**Calculated density, density of states near the Fermi level and volume per atom for crystals of space group P-6m2 that contain titanium**

What follows are calculated density, density of states near the Fermi level and volume per atom for 11 crystals of space group P-6m2 that contain titanium. I did the calculations in Quantum ESPRESSO at the PBEsol level. The mean atomic mass I list is simply worked out from the formula of each crystal.

| crystal | density (g/cm³) | DOS within 0.2 eV of the Fermi level (states/eV per atom) | volume per atom (Å³) | mean atomic mass (u) |
|---|---|---|---|---|
| Ti2SiPb | 7.145 | 0.6 | 19.23 | 82.75 |
| ZrTi5 | 5.179 | 1.0 | 17.66 | 55.09 |
| ScTi6Ta | 6.091 | 1.1 | 17.48 | 64.14 |
| Ti2SiSn | 5.883 | 0.8 | 17.11 | 60.63 |
| Ti4HgPbC2 | 8.765 | 0.4 | 14.76 | 77.91 |
| Ti4AlGaC2 | 4.808 | 0.3 | 13.48 | 39.02 |
| TiAlMoC | 5.753 | 0.5 | 13.19 | 45.70 |
| TiTaCo6 | 10.731 | 1.1 | 11.27 | 72.80 |
| TiTaCN | 10.062 | 0.7 | 10.51 | 63.71 |
| TiTa2Nb2N5 | 10.602 | 0.3 | 10.42 | 66.56 |
| TiWC2 | 10.242 | 0.5 | 10.37 | 63.93 |

As far as I can see, density and mean atomic mass tend to rise together here. TiTa2Nb2N5 and Ti2SiPb don't fit the trend. Although TiTa2Nb2N5 has the higher density (10.602 g/cm³ versus 7.145 g/cm³), its mean atomic mass is lower: 66.56 u against 82.75 u. Ti2SiPb is less dense than TiTa2Nb2N5 even though its atoms are heavier, because they take up more room: 19.23 Å³ per atom against 10.42 Å³.